**Calculated density and mean nearest-neighbour distance for crystals of space group P-3m1**

Values of density and mean nearest-neighbour distance for 9 crystals of space group P-3m1 follow. They were calculated with r2SCAN in VASP. The formula alone gives the mean atomic mass. It is not a calculated result.

```
crystal	density (g/cm³)	mean nearest-neighbour distance (Å)	mean atomic mass (u)
Y2S3	3.9	2.72	55
NaLi2LaBi2	6.3	2.99	99
Re2WO9	7.2	1.88	58
Pb2SeS	7.8	3.03	131
SrHfB2C2	8.3	2.03	52
Bi2Se	8.7	3.01	166
TaNbC	11.3	2.19	95
Ta5VC6	13.2	2.20	86
Hf3CN2	13.5	2.26	96
```

Pb2SeS has the largest mean nearest-neighbour distance (3.03 Å), Re2WO9 the smallest mean nearest-neighbour distance (1.88 Å). Where the mean nearest-neighbour distance is larger, the mean atomic mass is mostly higher as well. The trend does not hold for Y2S3 and TaNbC. Y2S3 has the larger mean nearest-neighbour distance, 2.72 Å against 2.19 Å, but its mean atomic mass is lower, 55 u against 95 u. With mean nearest-neighbour distance values of 2.99 Å and 3.01 Å, NaLi2LaBi2 and Bi2Se are close, yet their mean atomic mass differs clearly: 99 u against 166 u.